# Table of volume per atom, formation energy and lattice parameter b for crystals of space group Amm2 that contain nitrogen

The volume per atom, formation energy and lattice parameter b below were calculated for 9 crystals of space group Amm2 that contain nitrogen with LDA, using VASP 6.6.1. The mean atomic mass is not a calculated result but follows from the formula.

```
crystal     volume per atom (Å³)  formation energy (eV/atom)  mean atomic mass (u)  b (Å)
SnH5CBr3N2                 16.28                     -0.6675                 33.62  7.862
Al2Ga2P3N                  17.28                     -0.5124                 37.54  7.368
In4Sb3N                    27.99                      0.1103                104.82  8.676
SnH5CI3N2                  19.46                     -0.5766                 45.37  8.562
Al4P3N                     17.22                     -0.6670                 26.86  7.349
Ga3InAs2N2                 17.10                     -0.1452                 62.73  7.071
In4P3N                     22.11                     -0.0934                 70.78  7.967
Ta2MoCN2                   11.05                     -1.0091                 82.98  9.056
TiTa2CN2                   11.12                     -1.1518                 74.97  9.129
```

- A higher formation energy tends to go with a larger volume per atom.
- One exception is Ga3InAs2N2 compared with SnH5CI3N2: a higher formation energy (-0.1452 eV/atom against -0.5766 eV/atom), but a smaller volume per atom (17.10 Å³ against 19.46 Å³).
- Crystals that contain indium (3 in the table) average -0.0428 eV/atom in formation energy, the rest -0.7641 eV/atom.